# Results for crystals of space group P4/mmm: mean nearest-neighbour distance and shear modulus

This table collects 10 crystals of space group P4/mmm. Their mean nearest-neighbour distance and shear modulus were calculated with CP2K 2026.2 at the optB88-vdW level.

| crystal | mean nearest-neighbour distance (Å) | shear modulus (GPa) |
|---|---|---|
| CsSnI2Cl | 3.2241 | 8.7 |
| AuPt | 2.8505 | 32.8 |
| HfTiC2 | 2.2492 | 179.8 |
| CdPbSe2 | 3.0195 | 25.1 |
| TiTaC2 | 2.2014 | 214.0 |
| SnPbTeS | 3.1421 | 26.1 |
| NbMo3 | 2.7656 | 102.6 |
| Na2ClF | 2.6224 | 21.4 |
| TaVC2 | 2.1674 | 216.1 |
| KCuF2 | 2.4673 | 14.3 |

Among the crystals in the table, TaVC2 has the highest shear modulus at 216.1 GPa, and CsSnI2Cl has the lowest at 8.7 GPa. Looking at shear modulus and mean nearest-neighbour distance side by side, most crystals with a higher shear modulus show a smaller mean nearest-neighbour distance. The trend does not hold for AuPt and KCuF2. AuPt has a higher shear modulus than KCuF2 (32.8 GPa and 14.3 GPa). Its mean nearest-neighbour distance of 2.8505 Å is still larger than the 2.4673 Å of KCuF2. The mean shear modulus is 203.3 GPa for the 3 crystals that contain carbon and 33.0 GPa for all the others.